For 13 point defects in crystals that contain iron, the density of states near the Fermi level and maximum atomic spin moment were computed at the PBE level in VASP and are listed here.

| crystal | crystal structure | defect | DOS within 0.4 eV of the Fermi level (states/eV per atom) | max. spin moment of an atom (μB) |
|---|---|---|---|---|
| Na4ZnFe3As4 | Pmm2 | 25% Pb | 0.615 | 2.63 |
| FeNiPt2 | P4/mmm | 12.5% Mn | 0.901 | 3.71 |
| Fe | I4/mmm | B interstitial, cell of 33 atoms | 1.232 | 1.82 |
| MnFe2Ni9 | Cmmm | Pt-doped, cell of 24 atoms | 0.826 | 3.39 |
| FeNi6 | R-3m | 4.17% Mn | 1.352 | 3.17 |
| FeCo6Pt7 | P4/mmm | 14.3% Pb | 1.238 | 3.01 |
| FePt | P4/mmm | Fe-on-Pt antisite, +1.6% biaxial strain in the (001) plane, cell of 32 atoms | 0.842 | 2.99 |
| FeHgPt2 | P4/mmm | Hg vacancy, cell of 31 atoms | 0.661 | 3.13 |
| Fe3Re | P6_3/mmc | Mo-doped, cell of 24 atoms | 1.095 | 0.05 |
| FeSe | NiAs type | 25% As | 1.120 | 2.40 |
| FeNi6Pt | P4/mmm | Ir-doped, cell of 32 atoms | 1.230 | 2.89 |
| Fe3Ni2 | P4/mmm | 25% Co | 0.937 | 2.65 |
| Fe3Co5Pt2 | P4/mmm | 16.7% Ga | 0.878 | 2.76 |

At the top of the range for density of states near the Fermi level was FeNi6 with 4.17% Mn with 1.352 states/eV per atom. At the bottom was Na4ZnFe3As4 with 25% Pb with 0.615 states/eV per atom. We found no clear connection between the density of states near the Fermi level and the maximum atomic spin moment of these crystals.